### Crystals of space group I-4m2 that contain phosphorus: minimum optical phonon frequency and band gap

For 11 crystals of space group I-4m2 that contain phosphorus, the table gives minimum optical phonon frequency and band gap as calculated with PBEsol in VASP.

| crystal | min. optical phonon at Γ (cm⁻¹) | band gap (eV) |
|---|---|---|
| Lu2AsPO8 | 100.12 | 4.19 |
| Al3Ga2P5 | 74.54 | 1.45 |
| Al2InAsP2 | 78.49 | 1.41 |
| Al2In3P5 | 54.13 | 1.21 |
| Al3SbP2 | 77.27 | 0.90 |
| B3SbP2 | 162.54 | 0.37 |
| In5As2P3 | 32.70 | 0.15 |
| AlB2Sb2P | 38.09 | 0.00 |
| CaZnNiP2 | 70.33 | 0.00 |
| In5As4P | 42.93 | 0.00 |
| AlSb2P3 | −40.41 | 0.00 |

In most cases, the band gap is larger where the minimum optical phonon frequency is higher. Against the trend, the band gap of B3SbP2 (0.37 eV) is smaller than that of Al3Ga2P5 (1.45 eV), even though the minimum optical phonon frequency of B3SbP2 is higher, 162.54 cm⁻¹ against 74.54 cm⁻¹. Likewise, CaZnNiP2 has a higher minimum optical phonon frequency than In5As2P3 (70.33 cm⁻¹ vs. 32.70 cm⁻¹), and still the band gap of CaZnNiP2, 0.00 eV, is smaller than that of In5As2P3, 0.15 eV. Negative values in the table of phonon frequencies are to be read as imaginary frequencies, and they show that the structure is not stable in this form. Not all of these crystals are known to exist outside calculations. Results of this kind do not show which ones can be made.